We calculated the substitution energy and distance to the site's neighbours of 10 arsenic-doped crystals with MACE-MPA-0+D3(BJ) in MACE 0.3.16. The table collects the results.

```
crystal   crystal structure                      defect  substitution energy (eV)  mean distance to neighbours (Å)
W2TeSe2S               P3m1  As-doped, cell of 24 atoms                     1.116                            2.539
WSeS                  P-3m1  As-doped, cell of 24 atoms                     1.116                            2.558
WMoSe2S2               P3m1  As-doped, cell of 24 atoms                     1.318                            2.541
Sn2SeS3                P3m1  As-doped, cell of 24 atoms                     1.444                            2.673
InSe               P6_3/mmc  As-doped, cell of 32 atoms                     1.448                            2.607
Cd3SeS2                Imm2  As-doped, cell of 30 atoms                     1.694                            2.570
WMoS4                 P-6m2  As-doped, cell of 24 atoms                     1.706                            2.552
ZrHfSeS3               P3m1  As-doped, cell of 36 atoms                     2.090                            2.683
ZrTiS4                P-3m1  As-doped, cell of 24 atoms                     2.125                            2.746
GaAlN2               Pmn2_1  As-doped, cell of 32 atoms                     4.039                            2.276
```

For these crystals, substitution energy and distance to the site's neighbours are not clearly related.